## Strontium-doped crystals: distance to the site's neighbours, change in volume per atom and substitution energy

This brief covers 17 strontium-doped crystals. The distance to the site's neighbours, change in volume per atom and substitution energy in the table come from my SevenNet-0 calculations in SevenNet 0.13.0.

| crystal | crystal structure | defect | mean distance to neighbours (Å) | change in volume (%) | substitution energy (eV) |
|---|---|---|---|---|---|
| YTaO4 | P2/c | Sr-doped, cell of 24 atoms | 2.5852 | 5.30 | 3.447 |
| Sc2Si2O7 | C2/m | Sr-doped, cell of 33 atoms | 2.5508 | 3.83 | 2.803 |
| LiZnSb | Pmmn | Sr-doped, +0.5% biaxial strain in the (100) plane, cell of 24 atoms | 3.2389 | 3.51 | -0.765 |
| La3Y | P6_3/mmc | Sr-doped, cell of 24 atoms | 3.8343 | 2.11 | 0.503 |
| YMgAg | P-62m | Sr-doped, cell of 27 atoms | 3.3681 | 1.78 | 0.362 |
| CaCuO2 | P4/mmm | Sr-doped, cell of 32 atoms | 2.5993 | 1.73 | 0.324 |
| CaNiH3 | cubic perovskite | Sr-doped, cell of 40 atoms | 2.5603 | 1.53 | 0.529 |
| CaSi2 | R-3m | Sr-doped, cell of 24 atoms | 3.1438 | 1.25 | 0.089 |
| La2Ti2O7 | Fd-3m | Sr-doped, cell of 44 atoms | 2.3205 | -0.20 | 2.274 |
| BaZr2PbO6 | Pmm2 | Sr-doped, cell of 40 atoms | 2.9809 | -0.48 | 0.151 |
| KMgP | P4/nmm | Sr-doped, cell of 24 atoms | 3.5693 | -0.51 | -0.743 |
| Ba5Si3 | P4/ncc | Sr-doped, cell of 32 atoms | 3.7282 | -0.52 | -0.007 |
| KLiTa2O6 | R3 | Sr-doped, cell of 40 atoms | 2.7830 | -0.65 | -2.164 |
| Cs2SnCl6 | Fm-3m | Sr-doped, cell of 36 atoms | 3.5423 | -0.69 | -1.605 |
| BaSnO3 | cubic perovskite | Sr-doped, cell of 35 atoms | 2.9215 | -0.77 | 0.066 |
| BaO2 | I4/mmm | Sr-doped, cell of 24 atoms | 2.7312 | -1.93 | 0.163 |
| K4HgP2 | R-3m | Sr-doped, cell of 28 atoms | 3.6183 | -2.08 | -0.786 |

Sr-doped YTaO4 has the largest change in volume per atom here (5.30 %), while Sr-doped K4HgP2 has the smallest (-2.08 %). As a rule, the substitution energy is higher where the change in volume per atom is larger, with some exceptions. Compare Sr-doped LiZnSb with Sr-doped La2Ti2O7: Sr-doped LiZnSb has the larger change in volume per atom (3.51 % versus -0.20 %), but a substitution energy (-0.765 eV) that is lower than that of Sr-doped La2Ti2O7 (2.274 eV). Mean change in volume per atom: 3.06 % for the 3 crystals that contain yttrium, 0.29 % for all others.

The defects carry no charge, and atoms are exchanged with the pure elements in the energies given.